This entry covers 18 crystals of two elements. Their Fermi velocity and density of states near the Fermi level come from TPSS calculations run in Quantum ESPRESSO 7.5. The structures used here come from an earlier relaxation with PBEsol. The mean atomic mass needs no calculation, since the formula alone fixes it.

```
crystal	structure	mean Fermi velocity (×10⁵ m/s)	DOS within 0.2 eV of the Fermi level (states/eV per atom)	mean atomic mass (u)
ReW2	Fmmm	6.8	0.744	184.6
NbRe3	Cmmm	5.4	0.942	162.9
CdAu	Pmma	11.6	0.299	154.7
HfNi2	I4/mmm	3.4	0.744	98.6
HfN	wurtzite	3.7	0.706	96.2
CoRh	Cmcm	2.7	1.075	80.9
Ni2Pd	P-3m1	2.7	1.528	74.6
MoP	NiAs type	5.9	0.425	63.5
MoP	WC type	6.3	0.384	63.5
VNi2	Immm	3.5	0.842	56.1
ZrN	rock salt	10.4	0.323	52.6
NiS	NiAs type	3.6	0.614	45.4
CoSi	Pmmn	3.2	0.536	43.5
AlNi	CsCl type	7.6	0.401	42.8
FeSi	P6_3/mmc	3.4	0.886	42.0
FeSi	rock salt	3.1	1.354	42.0
TiSi	rock salt	3.5	0.282	38.0
TiN	rock salt	7.5	0.396	30.9
```

The density of states near the Fermi level ranges from 0.282 states/eV per atom for TiSi up to 1.528 states/eV per atom for Ni2Pd. Crystals with a higher density of states near the Fermi level mostly have a lower Fermi velocity. NbRe3 does not fit this tendency. Its density of states near the Fermi level is higher than that of CoSi (0.942 states/eV per atom against 0.536 states/eV per atom), yet its Fermi velocity is higher (5.4 ×10⁵ m/s against 3.2 ×10⁵ m/s).